Calculations with PBE in GPAW 26.7.0 provided the formation energy and net spin moment per atom of 9 crystals of space group P4/mmm, which are listed in the table below.

```
crystal    formation energy (eV/atom)  net moment per atom (μB)
MnAl2Ag                         −0.17                     0.494
Co7Cu                            0.06                     1.433
VWN2                            −0.36                     0.182
Ba2HfCrO6                       −2.76                     0.200
CaCoO2                          −1.83                     0.508
HfVN2                           −1.25                     0.383
MnZn2Cu                         −0.02                     0.677
Fe2PdPt                         −0.15                     1.646
Mn6AlGaC2                       −0.17                     0.788
```

- For most pairs of crystals, the one with the larger net spin moment per atom also has the higher formation energy.
- CaCoO2 and VWN2 run against this tendency. CaCoO2 has the larger net spin moment per atom of the two (0.508 μB and 0.182 μB), while its formation energy is lower (−1.83 eV/atom and −0.36 eV/atom).
- The largest net spin moment per atom in the table belongs to Fe2PdPt (1.646 μB), the smallest to VWN2 (0.182 μB).